For this exercise we take 9 point defects in crystals that contain titanium and tabulate their maximum atomic spin moment and maximum gap near the Fermi level, values that were calculated with PBEsol using VASP.

\begin{tabular}{lrrrr}
\hline
crystal & crystal structure & defect & max. spin moment of an atom (μB) & max. gap near the Fermi level (eV) \\
\hline
Sc2TiSiO7 & Cm & Cu interstitial, cell of 34 atoms & 0.38 & 2.17 \\
Ba3HfTi2O9 & Amm2 & 5.56\% N & 0.49 & 1.62 \\
BaTiB2O6 & R-3 & V-doped, cell of 40 atoms & 0.94 & 1.59 \\
SrTiO3 & I4/mcm & 4.17\% N & 0.36 & 1.48 \\
Sr2TiO4 & Immm & Ti vacancy, −0.75\% biaxial strain in the (100) plane, cell of 34 atoms & 0.51 & 2.55 \\
TiNi4SiO8 & F-43m & Ga-doped, cell of 28 atoms & 1.47 & 0.77 \\
BaTiO3 & R3m & Sr-doped, cell of 35 atoms & 0.12 & 2.64 \\
TiSi3O8 & C2/m & H interstitial, cell of 37 atoms & 0.34 & 2.04 \\
BaSrTi2O6 & P4mm & Fe-doped, cell of 40 atoms & 1.63 & 0.39 \\
\hline
\end{tabular}

The maximum gap near the Fermi level ranges from 0.39 eV for Fe-doped BaSrTi2O6 up to 2.64 eV for Sr-doped BaTiO3. The maximum atomic spin moment and the maximum gap near the Fermi level tend to move in opposite directions: where the maximum atomic spin moment is larger, the maximum gap near the Fermi level is usually smaller. The Ti vacancy in Sr2TiO4 and SrTiO3 with 4.17% N go against this tendency. The Ti vacancy in Sr2TiO4 has the larger maximum atomic spin moment (0.51 μB against 0.36 μB), yet its maximum gap near the Fermi level is larger: 2.55 eV against 1.48 eV.